**Results for crystals of three elements: elastic constant C33, volume per atom, elastic constant C13 and elastic constant C11**

The table below gives the elastic constant C33, volume per atom, elastic constant C13 and elastic constant C11 of 6 crystals of three elements. All values were calculated with PBE+D3(BJ) in CP2K.

| crystal | structure | C33 (GPa) | volume per atom (Å³) | C13 (GPa) | C11 (GPa) |
|---|---|---|---|---|---|
| GePbP2 | R3m | 38.78 | 27.349 | 6 | 81.06 |
| GaInO3 | P6_3/mmc | 264.08 | 11.955 | 123 | 260.26 |
| MgSnO3 | R-3 | 215.45 | 11.736 | 72 | 272.23 |
| BiSbTe3 | R3m | 51.64 | 32.954 | 28 | 79.69 |
| InAuSb2 | R3m | 56.25 | 32.193 | 48 | 58.65 |
| Rb4PBr | P-6m2 | 18.86 | 37.085 | 5 | 25.22 |

There is a tendency for the volume per atom to be smaller when the elastic constant C11 is higher. Compare BiSbTe3 with InAuSb2. The elastic constant C11 of BiSbTe3 is higher (79.69 GPa against 58.65 GPa), while its volume per atom is larger (32.954 Å³ against 32.193 Å³), contrary to the tendency. The largest volume per atom in the table belongs to Rb4PBr, at 37.085 Å³. The smallest belongs to MgSnO3, at 11.736 Å³.